## Density and volume per atom of crystals of space group Cm

For 9 crystals of space group Cm, the density and volume per atom were calculated at the SevenNet-l3i5 level using SevenNet. The results are collected in the following table. The mean atomic mass follows from the formula alone and is not computed.

| crystal | mean atomic mass (u) | density (g/cm³) | volume per atom (Å³) |
|---|---|---|---|
| Ni2Pt3Ir5 | 166 | 19.29 | 14.3 |
| Al2GaCd3Bi3Te3 | 123 | 5.82 | 35.0 |
| Ge3Sn | 84 | 5.24 | 26.7 |
| ZnCd4SeS4 | 72 | 4.69 | 25.5 |
| Zn2CdO3 | 49 | 5.81 | 13.9 |
| HfTi3S8 | 48 | 3.86 | 20.7 |
| MgSnO3 | 38 | 5.47 | 11.6 |
| Sc3InO6 | 35 | 4.51 | 12.7 |
| SiGeN2O | 29 | 3.69 | 13.0 |

The volume per atom and the mean atomic mass tend to rise together: where the volume per atom is larger, the mean atomic mass is usually higher too. An exception: Ge3Sn has a larger volume per atom than Ni2Pt3Ir5 (26.7 Å³ and 14.3 Å³), but the mean atomic mass of Ge3Sn, 84 u, is lower than that of Ni2Pt3Ir5, 166 u. Likewise, SiGeN2O has a larger volume per atom than MgSnO3, 13.0 Å³ against 11.6 Å³, while the mean atomic mass of SiGeN2O is lower than that of MgSnO3, 29 u against 38 u. The volume per atom is largest for Al2GaCd3Bi3Te3 and smallest for MgSnO3, at 35.0 Å³ and 11.6 Å³ respectively.